The following table gives the calculated volume per atom and density of 7 crystals of space group P6/mmm. The calculations were carried out with PBE in the unnamed code. Unlike the other quantities, the mean atomic mass follows from the formula and is not a calculated result. PBE usually gives volumes slightly larger than measured, and hence densities slightly too low.

```
crystal  mean atomic mass (u)  volume per atom (Å³)  density (g/cm³)
Rb                         85                  91.7              1.5
TaSi2                      79                  14.9              8.8
Ta2AlN3                    72                  12.2              9.8
Na2I                       58                  36.7              2.6
Mn                         55                  10.8              8.5
SnO2                       50                  20.4              4.1
ZrSi7                      36                  15.4              3.9
```

The largest volume per atom in the table is found for Rb (91.7 Å³), and the smallest volume per atom for Mn (10.8 Å³). The volume per atom and the density are broadly related in the opposite sense, a larger volume per atom usually going with a lower density.

The tendency does not hold for TaSi2 and Mn. Here TaSi2 has the larger volume per atom (14.9 Å³, against 10.8 Å³ for Mn), but its density, 8.8 g/cm³, is higher than the 8.5 g/cm³ found for Mn. Since density is the mean atomic mass divided by the volume per atom, the larger volume per atom of TaSi2 is outweighed by its heavier atoms. The mean atomic mass is 79 u for TaSi2 and 55 u for Mn, and this difference accounts for the higher density of TaSi2.